Collected here are the shear modulus and Debye temperature of 8 crystals that contain indium. None of the values is taken from experiment, since each was obtained in a PET-OMAD-S calculation with UPET 0.3.1.

| crystal | shear modulus (GPa) | elastic Debye temperature (K) |
|---|---|---|
| InAu2Sn (P-6m2) | 22 | 164.4 |
| AlGa2In2P5 (R3m) | 36 | 351.0 |
| LiIn2Ir (Heusler) | 38 | 246.8 |
| InBSbP (P3m1) | 43 | 334.6 |
| Al3In2P5 (R3m) | 36 | 382.0 |
| Sc6AlInN8 (P2) | 138 | 782.3 |
| In2AsP (Imma) | 31 | 262.9 |
| YSc2In3N6 (Imm2) | 107 | 568.7 |

- At the upper end of the Debye temperature values stands Sc6AlInN8 with 782.3 K, and at the lower end stands InAu2Sn with 164.4 K.
- A general tendency emerges from the data, in that a higher Debye temperature is usually found in crystals with a higher shear modulus.
- Not all crystals follow the trend, as InBSbP and Al3In2P5 show. The shear modulus is higher for InBSbP (43 GPa versus 36 GPa), but the Debye temperature of InBSbP, 334.6 K, is lower than that of Al3In2P5, 382.0 K.